Computed surface energy and mean nearest-neighbour distance for a set of films that contain vanadium

For 7 films that contain vanadium, the surface energy and mean nearest-neighbour distance were calculated with PET-OMat-S, using UPET 0.3.1. The table collects the results.

| crystal | crystal structure | film | surface energy (J/m²) | mean nearest-neighbour distance (Å) |
|---|---|---|---|---|
| TiVO4(100) | Cmmm | 6.4 Å | 0.2 | 1.8551 |
| V2Cd2O7(110) | C2/m | 5.4 Å | 0.4 | 1.8261 |
| VC(001) | rock salt | 6.2 Å | 1.1 | 2.0261 |
| VO2(001) | rutile | 5.7 Å | 1.2 | 1.8352 |
| VSi2(0001) | P6_422 | 4.2 Å | 2.0 | 2.4529 |
| VNiSi(110) | half-Heusler | 7.7 Å | 2.0 | 2.3234 |
| VMnP(100) | P4/nmm | 3.5 Å | 2.1 | 2.4040 |

VMnP(100) has the highest surface energy in the table, 2.1 J/m², and TiVO4(100) has the lowest, at 0.2 J/m². The surface energy and the mean nearest-neighbour distance tend to rise together: a higher surface energy usually comes with a larger mean nearest-neighbour distance.

V2Cd2O7(110) and TiVO4(100) go against the tendency. With 0.4 J/m² against 0.2 J/m², the surface energy of V2Cd2O7(110) is higher, while its mean nearest-neighbour distance, 1.8261 Å, is smaller than that of TiVO4(100), 1.8551 Å. Averaged over the 3 crystals that contain oxygen, the surface energy is 0.6 J/m². For the remaining crystals it is 1.8 J/m².